**Crystals of space group R-3 that contain oxygen: band gaps**

This table contains calculated band gaps for 10 crystals of space group R-3 that contain oxygen. Method: LDA. Program: Quantum ESPRESSO. The mean atomic mass derives from the composition alone and was not part of the calculations.

| crystal | band gap (eV) | mean atomic mass (u) |
|---|---|---|
| ZnSiO3 | 4.244 | 28.29 |
| MnAuC2O6 | 0.000 | 37.19 |
| AuRuC2O6 | 0.000 | 41.81 |
| La2AlInO6 | 4.421 | 51.56 |
| CuSnO3 | 0.000 | 46.05 |
| Sc3GaO6 | 4.164 | 30.06 |
| CdTiO3 | 3.035 | 41.65 |
| ZnSnO3 | 1.558 | 46.42 |
| Ba6Na2BiAsO12 | 2.005 | 61.17 |
| GaAuC2O6 | 1.358 | 38.67 |

Mean band gap: 0.453 eV for the 3 crystals that contain carbon, 2.775 eV for the rest. Sorting the entries by band gap does not bring the mean atomic mass into any clear order.